Progress table: ionisation energy, surface energy, band gap and electron affinity of films that contain magnesium

So far I have finished 19 films that contain magnesium. The table shows their ionisation energy, surface energy, band gap and electron affinity, all calculated with PBE in VASP.

| crystal | crystal structure | film | ionisation energy (eV) | surface energy (J/m²) | band gap (eV) | electron affinity (eV) |
|---|---|---|---|---|---|---|
| MgZnF4(100) | Cmmm | 13.4 Å | 8.983 | 0.5 | 4.282 | 4.700 |
| MgBe3O4(11-20) | P3m1 | 7.2 Å | 5.979 | 0.6 | 3.902 | 2.077 |
| MgH2(001) | rutile | 9.0 Å | 5.485 | 0.7 | 3.414 | 2.071 |
| MgHf2O5(001) | Cmcm | 5.2 Å | 5.488 | 1.7 | 3.217 | 2.271 |
| MgZnTe2(100) | Pmn2_1 | 4.5 Å | 5.813 | 0.2 | 2.817 | 2.996 |
| Mg2SeS(11-20) | R3m | 10.3 Å | 6.122 | 0.5 | 2.803 | 3.319 |
| Mg4Te3Se(11-20) | P3m1 | 6.8 Å | 5.778 | 0.3 | 2.569 | 3.209 |
| MgZn3SeS3(11-20) | R3m | 5.9 Å | 6.026 | 0.4 | 2.559 | 3.467 |
| Mg4TeSe3(11-20) | R3m | 8.7 Å | 5.815 | 0.4 | 2.322 | 3.493 |
| Mg3ZnO4(100) | I4/mmm | 8.5 Å | 4.830 | 0.8 | 2.306 | 2.524 |
| Mg4CdSe5(11-20) | R3m | 8.5 Å | 6.059 | 0.4 | 2.266 | 3.793 |
| CaMgS2(10-10) | R-3m | 4.5 Å | 5.072 | 0.7 | 2.257 | 2.815 |
| MgO(110) | rock salt | 22.5 Å | 4.657 | 2.2 | 2.115 | 2.542 |
| Mg5Te2S3(100) | I-4m2 | 6.4 Å | 5.175 | 0.4 | 1.919 | 3.256 |
| Mg5ZnO6(100) | C2/m | 9.0 Å | 4.430 | 2.1 | 1.557 | 2.873 |
| MgZnO2(11-20) | P-6m2 | 3.5 Å | 4.902 | 1.0 | 1.529 | 3.372 |
| BaMg2P2(11-20) | P-3m1 | 13.2 Å | 4.047 | 0.7 | 1.420 | 2.627 |
| MgZnCdO3(11-20) | P3m1 | 4.7 Å | 5.378 | 1.2 | 1.100 | 4.278 |
| MgZn3O4(11-20) | R-3m | 6.1 Å | 5.066 | 1.5 | 0.458 | 4.607 |

Among these results, MgZnTe2(100) has the lowest surface energy (0.2 J/m²) and MgO(110) the highest surface energy (2.2 J/m²). I see a general tendency for a higher ionisation energy to go with a lower surface energy. I note an exception in MgZnF4(100) compared with MgZnTe2(100): its ionisation energy is higher (8.983 eV versus 5.813 eV), while its surface energy is higher (0.5 J/m² versus 0.2 J/m²). I split the table: the mean surface energy is 1.4 J/m² for the 8 crystals that contain oxygen and 0.5 J/m² for the remaining ones.